12 crystals that contain magnesium, each with its linear thermal expansion coefficient at 300 K, shear modulus and formation energy. The numbers come from my PET-OMAD-S calculations in UPET 0.3.1.

| crystal | linear thermal expansion at 300 K (×10⁻⁶/K) | shear modulus (GPa) | formation energy (eV/atom) |
|---|---|---|---|
| Na5Mg (P-62m) | 47.1 | 4.0 | 0.057 |
| Li5Mg3 (Cmmm) | 33.6 | 11.7 | -0.044 |
| MgCd2Te2S (I-4m2) | 3.3 | 12.5 | -0.584 |
| Mg4Ag4Bi3Sb (P-43m) | 19.2 | 14.5 | -0.174 |
| YMg (CsCl type) | 15.6 | 21.4 | -0.103 |
| MgZn3Se4 (P-43m) | 6.4 | 23.5 | -0.796 |
| CaMg2Bi2 (P-3m1) | 18.4 | 23.9 | -0.577 |
| Mg3As2 (P-3m1) | 17.7 | 24.5 | -0.609 |
| CaMg2C3N6 (C2/m) | 12.1 | 28.5 | -0.772 |
| Ba2Mg4SbAs3 (Cm) | 14.6 | 29.4 | -0.886 |
| MgTe (rock salt) | 14.4 | 30.9 | -0.831 |
| Mg8SiGe3 (Pm-3m) | 17.9 | 37.2 | -0.256 |

The formation energy ranges from -0.886 eV/atom for Ba2Mg4SbAs3 to 0.057 eV/atom for Na5Mg. A higher formation energy tends to go with a larger linear thermal expansion coefficient at 300 K, though not in every case. One exception: MgCd2Te2S has a higher formation energy than Ba2Mg4SbAs3, -0.584 eV/atom against -0.886 eV/atom, but its linear thermal expansion coefficient at 300 K is smaller, 3.3 ×10⁻⁶/K against 14.6 ×10⁻⁶/K.